Crystals that contain magnesium: minimum direct gaps

We calculated minimum direct gaps for 15 crystals that contain magnesium. The runs used WC in Elk 10.4.9. Results are in the table. Structures were not relaxed in these runs. They had been relaxed earlier with PBE. Unlike the other columns, mean atomic mass is not a calculated value. It is set by the formula.

```
crystal,structure,mean atomic mass (u),minimum direct gap (eV)
MgCdTeS,R3m,74,0.7
MgCdSe2,P3m1,74,1.2
MgZnSe2,R-3m,62,0.6
MgO,P6_3/mmc,20,3.2
MgZn2CdSe4,P-42m,73,1.1
Mg3Zn2O5,I4/mmm,28,2.8
NaMgAs,P4/nmm,41,0.9
MgCdTe2,P3m1,98,1.1
MgCdSeS,P3m1,62,1.5
MgPb2SeS2,Immm,97,1.3
MgCd3Se4,Amm2,85,0.7
KMgF3,cubic perovskite,24,7.2
MgZn3S4,Pmm2,44,2.1
MgCdS2,P3m1,50,1.8
MgZnO2,P3m1,30,1.6
```

KMgF3 has the largest minimum direct gap in the table, at 7.2 eV. MgZnSe2 has the smallest, at 0.6 eV. Crystals with a larger minimum direct gap mostly have a lower mean atomic mass.

MgPb2SeS2 and MgZnSe2 do not fit. With 1.3 eV against 0.6 eV, MgPb2SeS2 has the larger minimum direct gap. Its mean atomic mass, 97 u, is nonetheless higher than that of MgZnSe2, 62 u. MgCdSeS and NaMgAs are another exception. MgCdSeS has the larger minimum direct gap (1.5 eV against 0.9 eV), but its mean atomic mass is higher (62 u against 41 u). The minimum direct gap decreases step by step down the group: MgCdS2 1.8 eV, MgCdSe2 1.2 eV, MgCdTe2 1.1 eV.